Results for crystals that contain titanium: bulk modulus, elastic constant C13 and Debye temperature

Below are 17 crystals that contain titanium. For each, the bulk modulus, elastic constant C13 and Debye temperature were calculated with PBEsol, using VASP.

```
crystal   structure  bulk modulus (GPa)  C13 (GPa)  elastic Debye temperature (K)
TiVCN          P3m1                 301      152.4                          826.6
TiAlC2         R-3m                 227      164.1                          758.5
TiNbC2        P-3m1                 265      129.1                          754.8
TiSi2        P6_222                 154       43.5                          742.0
TiNb2CN2     I4/mmm                 295      132.5                          727.5
TiRuO4       I4_1md                 255      205.5                          634.8
TiMoN          P3m1                 246      158.9                          616.7
ZrTiO4     I4_1/amd                 200      135.8                          503.8
TiAlCoRh       P4mm                 202      154.7                          446.4
CdTiO3          R-3                 167      108.5                          441.2
Ti2Al3Co       P4mm                 127      114.4                          437.0
Ti2CN4        P-3m1                 184      134.9                          420.6
Zr3TiH8      I4/mmm                 141      117.1                          387.9
Ti3Ni2Mo     P4/mmm                 171      118.8                          367.2
Ti2InW       P4/mmm                 146      107.0                          352.5
TiAlAg         P3m1                 113       67.3                          321.2
Ti2TaW3        P3m1                 225      166.7                          313.0
```

Crystals with a higher elastic constant C13 tend to have a higher bulk modulus as well. The rule is not strict. Not every pair follows this. TiAlCoRh has an elastic constant C13 of 154.7 GPa, and TiNbC2 one of 129.1 GPa. The bulk modulus of TiAlCoRh is lower, however, at 202 GPa compared with 265 GPa. Ti2TaW3 and TiNb2CN2 also run against the tendency. With 166.7 GPa, the elastic constant C13 of Ti2TaW3 is higher than the 132.5 GPa of TiNb2CN2. The bulk modulus of Ti2TaW3, at 225 GPa, is lower than that of TiNb2CN2, at 295 GPa. Such calculations do not settle whether these crystals can all be made. Some have only been described on paper.